Calculated minimum direct gap, electron affinity and ionisation energy for a set of films that contain aluminium

Listed below are 11 films that contain aluminium together with their minimum direct gap, electron affinity and ionisation energy. These quantities were computed with MS2, and the calculations were run in GPAW. The atomic positions and cell shapes were taken from earlier relaxations carried out with PBEsol.

| crystal | crystal structure | film | minimum direct gap (eV) | electron affinity (eV) | ionisation energy (eV) |
|---|---|---|---|---|---|
| AlIn2N3(110) | – | 11 Å, Al at the surface | 0.545 | 4.886 | 5.344 |
| AlGa2As2N(100) | I-4m2 | 3.7 Å | 0.630 | 4.355 | 4.985 |
| Al2GaP3(11-20) | P3m1 | 5.8 Å | 0.756 | 5.141 | 5.790 |
| GaAlAs2(010) | Cm | 10.1 Å | 1.390 | 4.419 | 5.375 |
| Al4GaP5(100) | I-4 | 17.3 Å | 1.512 | 4.601 | 5.754 |
| AlGaInAs3(11-20) | P3m1 | 8.2 Å | 1.596 | 4.039 | 5.296 |
| AlGaAsP(010) | Pmc2_1 | 20.4 Å | 1.605 | 4.094 | 5.419 |
| Al2Ga2GeO8(001) | C2/m | 15.2 Å | 1.787 | 5.154 | 6.933 |
| GaAlP2(11-20) | R3m | 11.6 Å | 1.917 | 4.368 | 5.829 |
| Al2Ga5N7(110) | – | 11 Å, Al at the surface | 2.043 | 3.698 | 5.552 |
| AlGaO3(10-11) | R-3 | 8.1 Å | 3.161 | 4.295 | 7.417 |

- In general, the minimum direct gap tends to be larger where the ionisation energy is higher.
- Al2GaP3(11-20) and AlGaInAs3(11-20) do not follow the tendency. The ionisation energy is 5.790 eV for Al2GaP3(11-20) and 5.296 eV for AlGaInAs3(11-20), so higher for Al2GaP3(11-20), while the minimum direct gap of Al2GaP3(11-20) (0.756 eV) is smaller than that of AlGaInAs3(11-20) (1.596 eV).
- Among the crystals in the table, AlGaO3(10-11) has the highest ionisation energy, at 7.417 eV, and AlGa2As2N(100) has the lowest ionisation energy, at 4.985 eV.